Calculations with PBEsol in the unnamed code were carried out for 8 crystals that contain selenium, and the resulting density, formation energy and mean nearest-neighbour distance are tabulated below. It should be kept in mind that the mean atomic mass depends only on the formula and is not a computed result.

| crystal | density (g/cm³) | formation energy (eV/atom) | mean nearest-neighbour distance (Å) | mean atomic mass (u) |
|---|---|---|---|---|
| Sn2Pb3Te4Se (I4mm) | 7.629 | -0.3603 | 3.11 | 144.84 |
| Cd3Hg3Te3SeS2 (Cm) | 6.726 | -0.2825 | 2.62 | 122.07 |
| Lu3ZrSe4 (Pm-3m) | 9.219 | -1.4824 | 2.76 | 116.50 |
| GeSnPb2Se4 (P4/mmm) | 7.242 | -0.3932 | 2.98 | 115.20 |
| MgSn2Pb2Se5 (Imm2) | 6.800 | -0.6142 | 2.89 | 107.10 |
| Sn4Te2SeS (P2/m) | 6.265 | -0.3618 | 2.98 | 105.13 |
| GeBiSbSe4 (I-4m2) | 6.493 | -0.1944 | 2.80 | 102.75 |
| AlGaCu2Se2S2 (C2) | 4.699 | -0.6223 | 2.30 | 55.73 |

A tendency can be seen in the table: where the density is higher, the mean atomic mass is usually higher too. An exception to this is found in GeSnPb2Se4 and Cd3Hg3Te3SeS2. The density of GeSnPb2Se4 is higher (7.242 g/cm³ against 6.726 g/cm³), yet its mean atomic mass is lower, at 115.20 u compared with 122.07 u.

That Cd3Hg3Te3SeS2 is less dense than GeSnPb2Se4 follows from the volumes per atom, 30.14 Å³ and 26.42 Å³. The larger volume of Cd3Hg3Te3SeS2 outweighs the effect of its heavier atoms. Averaged over the 3 crystals that contain sulfur, the density comes to 5.897 g/cm³, against 7.477 g/cm³ for the crystals that do not. At one end of the range lies Lu3ZrSe4, whose density of 9.219 g/cm³ is the highest in the table. At the other end lies AlGaCu2Se2S2, with 4.699 g/cm³.